The following table gives the density and lattice parameter a of 6 crystals of the CsCl type, as calculated with PBE+D4 in VASP 6.6.1. Values of the mean atomic mass were taken from the chemical formula and did not come from the calculations.

| crystal | density (g/cm³) | mean atomic mass (u) | a (Å) |
|---|---|---|---|
| CuO | 7.4 | 40 | 2.61 |
| TaTe | 13.2 | 154 | 3.39 |
| PbS | 8.5 | 120 | 3.60 |
| PbSe | 9.2 | 143 | 3.72 |
| PbTe | 8.6 | 167 | 4.01 |
| TlBr | 6.7 | 142 | 4.13 |

The highest density in the table was found for TaTe (13.2 g/cm³), the lowest for TlBr (6.7 g/cm³). Crystals with a higher mean atomic mass generally also had a higher density.

A comparison of PbTe and TaTe gave a contrary result: PbTe had a higher mean atomic mass (167 u, against 154 u for TaTe), but its density was lower (8.6 g/cm³, against 13.2 g/cm³). PbTe was less dense than TaTe even though its atoms were heavier. The explanation was the volume per atom, which was 32.3 Å³ for PbTe compared with 19.4 Å³ for TaTe. No uniform direction of change in the density was found down the group, as the series PbS 8.5 g/cm³, PbSe 9.2 g/cm³, PbTe 8.6 g/cm³ showed.